For 13 point defects in crystals that contain lithium I ran CHGNet 0.3.0 calculations in the chgnet package to get the change in volume per atom and distance to the site's neighbours. The values are in the table.

```
crystal,crystal structure,defect,change in volume (%),mean distance to neighbours (Å)
Li2CN2,I4/mmm,"S-doped, cell of 45 atoms",3.99,1.639
LiSiNO,Pca2_1,"Cd-doped, cell of 32 atoms",3.91,2.210
LiMgPdSn,F-43m,25% In,1.88,2.843
LiCl,Immm,"Cd-doped, +1.5% biaxial strain in the (110) plane, cell of 54 atoms",1.47,2.622
Na4Li2MnCl8,I4/mmm,"S-doped, cell of 30 atoms",1.05,2.662
Li2MgCdAg4,R-3m,"In-doped, cell of 32 atoms",0.26,2.891
Li3NbO4,I-43m,"N-doped, cell of 32 atoms",0.11,2.329
LiCrRu2,Heusler,"Ir-doped, cell of 32 atoms",-0.01,2.552
Li2Fe2AsP,P4mm,"Co-doped, cell of 24 atoms",-0.05,2.290
LiTaO3,R3c,"W-doped, cell of 40 atoms",-0.38,2.010
LiLa2FeO6,R-3,"Co-doped, cell of 40 atoms",-0.70,1.867
LiNbO3,R3c,12.5% Si,-1.63,1.837
LiHgP,R3m,"Cu-doped, +3% biaxial strain in the (111) plane, cell of 24 atoms",-2.93,2.432
```

The change in volume per atom runs from -2.93 % for Cu-doped LiHgP up to 3.99 % for S-doped Li2CN2. There is no clear trend linking the change in volume per atom to the distance to the site's neighbours across these rows.